A table of point defects in crystals that contain indium with maximum gap near the Fermi level and defect formation energy

So we have 10 point defects in crystals that contain indium. For each, the table shows the maximum gap near the Fermi level and defect formation energy, calculated with PBE+D3(BJ). The code was VASP 6.6.1.

| crystal | crystal structure | defect | max. gap near the Fermi level (eV) | defect formation energy (eV) |
|---|---|---|---|---|
| Ga3InSe2S2 | P3m1 | Se-on-S antisite (next to 3 In), cell of 32 atoms | 0.900 | 0.3 |
| GaInTeSe | P-6m2 | Se vacancy, cell of 31 atoms | 0.244 | 2.5 |
| GaIn3Se3S | P3m1 | S-on-Se antisite (site 3 of 3), cell of 32 atoms | 0.490 | −0.3 |
| Ga3InTeSe3 | P3m1 | Ga interstitial, −2.4% biaxial strain in the (0001) plane, cell of 33 atoms | 0.571 | 1.3 |
| InS | R3m | S vacancy (site 1 of 2), cell of 27 atoms | 0.911 | 2.3 |
| Ga3InSe3S | P3m1 | Ga interstitial, cell of 33 atoms | 0.726 | 1.5 |
| In6Se5S | Cm | Se vacancy (site 1 of 5), cell of 35 atoms | 0.466 | 2.2 |
| InSe | P-6m2 | O interstitial, cell of 33 atoms | 0.413 | −1.7 |
| Ga3InS4 | P3m1 | S vacancy (site 4 of 4), cell of 31 atoms | 0.823 | 1.9 |
| GaInSeS | P3m1 | Se-on-S antisite (site 4 of 4), cell of 48 atoms | 0.566 | 0.2 |

Compare the maximum gap near the Fermi level with the defect formation energy. There's no clear pattern in this table. The defect formation energy runs from −1.7 eV for the O interstitial in InSe up to 2.5 eV for the Se vacancy in GaInTeSe. Here's a pair worth a look. Maximum gap near the Fermi level: 0.900 eV for the Se-on-S antisite in Ga3InSe2S2, 0.911 eV for the S vacancy in InS. Close. Defect formation energy: 0.3 eV and 2.3 eV. Not close.

We treat neutral defects only. Atoms are exchanged with the pure elements when we compute the energies.